Below are the formation energy and volume per atom of 21 crystals that contain silicon, each obtained from a PBEsol calculation in GPAW.

| crystal | formation energy (eV/atom) | volume per atom (Å³) |
|---|---|---|
| SiGe2C (P3m1) | 0.45 | 16.28 |
| TiVSi (half-Heusler) | 0.44 | 17.44 |
| Si5Sn3 (I-42m) | 0.28 | 19.54 |
| SiGeSnPb (Pmm2) | 0.22 | 28.99 |
| Si12Sn3C (P3m1) | 0.19 | 20.65 |
| Si2Ge3Pb (Imm2) | 0.14 | 24.19 |
| Al2Si (P-3m1) | 0.12 | 15.52 |
| SiGe2Sn (P3m1) | 0.09 | 24.79 |
| InAu4Si (C2) | -0.07 | 18.16 |
| SiSn3Se8 (C2/m) | -0.17 | 24.42 |
| Ni3Si5Bi (P3m1) | -0.31 | 15.11 |
| MgSiAsP (I2_12_12_1) | -0.35 | 22.02 |
| NiIrSiGe (Pmn2_1) | -0.51 | 13.79 |
| Pd2Pt2SiGe3 (Pm) | -0.55 | 15.72 |
| Co4Si3Ge (P2_1) | -0.60 | 10.97 |
| Zr2TiTaSi8 (C222) | -0.63 | 15.13 |
| LuOs2Si2 (I4/mmm) | -0.67 | 16.08 |
| Zr2TiPtSi4 (Pm) | -0.71 | 16.10 |
| Zr3Co3SiGe2 (P-6) | -0.78 | 14.81 |
| In2Si2O7 (C2/m) | -2.28 | 12.08 |
| ZrHfSi2O8 (P422) | -3.10 | 9.64 |

- A larger volume per atom mostly goes with a higher formation energy in this table.
- SiGe2Sn has a larger volume per atom than SiGe2C (24.79 Å³ against 16.28 Å³). Its formation energy is nevertheless lower: 0.09 eV/atom against 0.45 eV/atom.
- Likewise, SiSn3Se8 has a larger volume per atom than TiVSi (24.42 Å³, 17.44 Å³), and still its formation energy of -0.17 eV/atom is lower than the 0.44 eV/atom found for TiVSi.
- The mean volume per atom is 23.68 Å³ among the 5 crystals that contain tin and 15.81 Å³ among the others.
- Of all entries, SiGeSnPb shows the largest volume per atom (28.99 Å³) and ZrHfSi2O8 the smallest volume per atom (9.64 Å³).